## Sheets that contain sulfur: effective hole mass and minimum direct gap

Below are the effective hole mass and minimum direct gap for 8 sheets that contain sulfur, calculated with LDA as implemented in GPAW 26.7.0 with local orbitals. The geometries used here come from an earlier relaxation with r2SCAN+D3(BJ).

| crystal | form | hole mass (mₑ) | minimum direct gap (eV) |
|---|---|---|---|
| MoS2 | single layer | 0.357 | 1.703 |
| Mo2SeS3 | single layer | 0.416 | 1.625 |
| W2TeSe2S | single layer | 0.496 | 1.456 |
| Hf2SnS6 | 2 layers | 0.343 | 1.339 |
| Sn2SeS3 | single layer | 0.439 | 1.132 |
| GaIn3Se3S | 2 layers | 2.284 | 1.025 |
| SnSeS | 3 layers | 0.686 | 1.015 |
| HfPtSe2S2 | single layer | 0.283 | 0.883 |

Looking at the effective hole mass, the extremes are GaIn3Se3S at 2.284 mₑ and HfPtSe2S2 at 0.283 mₑ. The minimum direct gap does not follow the effective hole mass in any clear way in this set.